Given: the minimum direct gaps of 6 crystals of space group R-3m, as calculated with HSEsol in VASP. All crystal structures had first been relaxed with rev-vdW-DF2. Only the mean atomic mass is taken from the formula. The calculations do not supply it.

```
crystal,mean atomic mass (u),minimum direct gap (eV)
MgIn2Se4,81,1.140
PbSb2Te4,137,0.389
AlSiTe,61,1.826
AlSiSe,45,2.210
GeBi2Te4,143,0.860
AlSiS,29,2.087
```

As a tendency, the mean atomic mass is lower where the minimum direct gap is larger. An exception: AlSiSe has a larger minimum direct gap than AlSiS (2.210 eV against 2.087 eV), and still its mean atomic mass of 45 u is higher than that of AlSiS, 29 u. Of these, AlSiSe has the largest minimum direct gap (2.210 eV) and PbSb2Te4 the smallest minimum direct gap (0.389 eV).